# Crystals of four elements and their calculated density and volume per atom

Each of the 8 crystals of four elements in the table was calculated with optPBE-vdW using VASP, and the columns give their density and volume per atom.

| crystal | structure | density (g/cm³) | volume per atom (Å³) |
|---|---|---|---|
| Mg2GeSnO6 | R3 | 5.14 | 10.9 |
| Al3NiCuRu | P3m1 | 6.42 | 13.1 |
| B3SbAsP | Cm | 4.90 | 14.7 |
| Ba2ScBiO6 | R-3 | 6.81 | 15.2 |
| Cu2HgGeS4 | I-42m | 5.24 | 20.9 |
| CsCd4AsN2 | P4/mmm | 6.07 | 23.4 |
| Sn4TeSeS6 | R3m | 4.61 | 26.2 |
| ScGe2BiTe5 | R3m | 5.97 | 32.0 |

Of the crystals listed, Ba2ScBiO6 has the highest density, 6.81 g/cm³, and Sn4TeSeS6 the lowest, 4.61 g/cm³. For these crystals, the density and the volume per atom appear to be unrelated. It is useful to keep in mind that density equals the mean atomic mass over the volume per atom. If the mass is given in u and the volume in Å³, a factor of 1.6605 converts the result to g/cm³.